**Results for crystals of space group Pm that contain germanium: densities of states near the Fermi level**

We calculate the densities of states near the Fermi level of 11 crystals of space group Pm that contain germanium with r2SCAN+rVV10, using VASP, and collect the values in the table below. The crystal structures come from a prior relaxation with PBE. Unlike the other columns, the mean atomic mass requires no calculation beyond the formula.

```
crystal	mean atomic mass (u)	DOS within 0.2 eV of the Fermi level (states/eV per atom)
PtIrSiGe	122.0	0.143
NiPt3Si3Ge	100.1	0.254
Pd2Pt2Si3Ge	95.0	0.266
CoNiPd2Ge4	77.6	0.311
Ni2Pd2SiGe3	72.0	0.304
Ni3IrSi2Ge2	71.2	0.266
Co2Pd2Si3Ge	60.9	0.307
Ni2Pd2Si3Ge	60.9	0.321
Ni3PdSi3Ge	54.9	0.316
Ni2PdSi4Ge	51.1	0.342
Ti2Ni2Si3Ge	46.3	0.579
```

Ranking the crystals by density of states near the Fermi level and by mean atomic mass gives broadly opposite orders, with a higher density of states near the Fermi level usually meaning a lower mean atomic mass. The tendency does not hold between CoNiPd2Ge4 and Ni3IrSi2Ge2: the density of states near the Fermi level is 0.311 states/eV per atom for CoNiPd2Ge4 and 0.266 states/eV per atom for Ni3IrSi2Ge2, but the mean atomic mass is 77.6 u for CoNiPd2Ge4 and 71.2 u for Ni3IrSi2Ge2, so CoNiPd2Ge4 has the higher mean atomic mass. Averaged over the 3 crystals that contain platinum, the density of states near the Fermi level is 0.221 states/eV per atom, compared with 0.343 states/eV per atom for the rest.